Results for crystals that contain oxygen: band gaps

I computed the band gaps of 18 crystals that contain oxygen at the HSE06 level with VASP, and the table below summarizes the values. The mean atomic mass follows from the formula alone and is not a result of the calculations.

| crystal | mean atomic mass (u) | band gap (eV) |
|---|---|---|
| PbO (P4/nmm) | 111.60 | 2.0 |
| GdO (zinc blende) | 86.62 | 0.0 |
| GdO (WC type) | 86.62 | 0.0 |
| TaO2 (P4_2/mnm) | 70.98 | 0.0 |
| HfO2 (rutile) | 70.16 | 5.6 |
| Sr2SeO (P4/mmm) | 67.55 | 3.1 |
| SnO (P6_3/mmc) | 67.35 | 0.8 |
| MgHgO2 (P-4m2) | 64.22 | 1.2 |
| Sr2SO (P4/mmm) | 55.82 | 3.4 |
| SrO (NiAs type) | 51.81 | 4.5 |
| SrO (P6_3/mmc) | 51.81 | 4.0 |
| MnO (WC type) | 35.47 | 1.3 |
| CaO (rock salt) | 28.04 | 5.3 |
| TiO2 (rutile) | 26.62 | 3.4 |
| Mg2SO (P-4m2) | 24.17 | 2.6 |
| MgO (P6_3/mmc) | 20.15 | 5.0 |
| SiO2 (P6_322) | 20.03 | 7.3 |
| H4CN2O (P-42_1m) | 7.51 | 6.6 |

As a rule, though with some exceptions, I find a smaller band gap for crystals whose mean atomic mass is higher. This does not hold for HfO2 and Mg2SO. Although the mean atomic mass of HfO2 is higher (70.16 u compared with 24.17 u), its band gap of 5.6 eV is larger than the 2.6 eV of Mg2SO.